The table below lists the minimum optical phonon frequency, mean nearest-neighbour distance, density and maximum zone-centre phonon frequency without LO shift of 10 crystals that contain vanadium, calculated with MACE-MPA-0 in MACE 0.3.16.

| crystal | structure | min. optical phonon at Γ (cm⁻¹) | mean nearest-neighbour distance (Å) | density (g/cm³) | max. phonon at Γ, no LO shift (cm⁻¹) |
|---|---|---|---|---|---|
| La2VCrO6 | P4/mmm | -60 | 2.125 | 6.455 | 614 |
| La2VMnO6 | P4/mmm | -86 | 2.125 | 6.433 | 575 |
| NbVC2 | P4/mmm | 178 | 2.174 | 6.778 | 568 |
| VCr2WN4 | P3m1 | 53 | 2.062 | 9.165 | 551 |
| NbVN | P3m1 | 132 | 2.062 | 7.246 | 494 |
| VFeB | P-62m | 136 | 2.147 | 7.053 | 476 |
| TaV2MoP4 | P-6m2 | 58 | 2.412 | 7.372 | 306 |
| VGe2Sn | Pmm2 | -102 | 2.594 | 5.618 | 276 |
| ScVMnCo | P4mm | 94 | 2.543 | 6.421 | 241 |
| VCr2Sn | Ama2 | -32 | 2.408 | 7.650 | 234 |

There is a tendency for the mean nearest-neighbour distance to be smaller where the maximum zone-centre phonon frequency without LO shift is higher. One case against the tendency: La2VCrO6, with a higher maximum zone-centre phonon frequency without LO shift than VCr2WN4 (614 cm⁻¹ against 551 cm⁻¹), has a mean nearest-neighbour distance of 2.125 Å, which is larger than the 2.062 Å of VCr2WN4.

A negative value in the frequency columns marks an imaginary frequency. Such a value shows that the structure, in this form, is not stable. Not all of these crystals need to be makeable, and calculations of this kind do not settle the question. Some exist only on paper.